**Table of effective electron masses, crystals that contain tin**

Calculated values (PBE, GPAW) of the effective electron masses are tabulated for 8 crystals that contain tin. The calculations used structures previously relaxed with PBEsol. The mean atomic mass is not a calculated result. It follows from the formula.

```
crystal         mean atomic mass (u)  electron mass (mₑ)
Li8SnO6 (R-3)                   18.0                0.61
SiGe2SnO8 (C2)                  35.0                0.55
Sn2CO6 (C222)                   38.4                0.48
Sn4Se3S5 (Cm)                   72.7                0.37
SiGeSnN4 (Pm)                   39.4                0.28
Ge2SnN4 (Pm)                    45.7                0.19
GeSn3O8 (C2/m)                  46.4                0.19
SnO2 (Pbcn)                     50.2                0.18
```

The effective electron mass of Li8SnO6, 0.61 mₑ, is the largest effective electron mass in the table. At the other end stands SnO2 with 0.18 mₑ. Where the effective electron mass is larger, the mean atomic mass is mostly lower. An exception is Sn4Se3S5: its effective electron mass is larger than that of Ge2SnN4 (0.37 mₑ against 0.19 mₑ), yet its mean atomic mass is higher (72.7 u against 45.7 u).